Crystals of space group I4/mmm: volume per atom and density

This table holds the volume per atom and density of 8 crystals of space group I4/mmm. The numbers come from r2SCAN calculations run in VASP 6.6.1. The mean atomic mass is taken from the formula. It is not a result of the calculations.

\begin{tabular}{lrrr}
\hline
crystal & volume per atom (Å³) & density (g/cm³) & mean atomic mass (u) \\
\hline
Y2AlN3 & 13.0 & 5.24 & 41.14 \\
NaI & 33.9 & 3.67 & 74.95 \\
H & 15.6 & 0.11 & 1.01 \\
Li & 18.8 & 0.61 & 6.94 \\
Au & 17.7 & 18.52 & 196.97 \\
Hf2N & 14.6 & 14.09 & 123.66 \\
As & 19.9 & 6.26 & 74.92 \\
Sn & 27.2 & 7.25 & 118.71 \\
\hline
\end{tabular}

The volume per atom spans from 13.0 Å³ for Y2AlN3 to 33.9 Å³ for NaI. We find no clear link between mean atomic mass and volume per atom in this data. NaI and As have almost the same mean atomic mass, 74.95 u and 74.92 u. Their volume per atom differs clearly: 33.9 Å³ for NaI, 19.9 Å³ for As.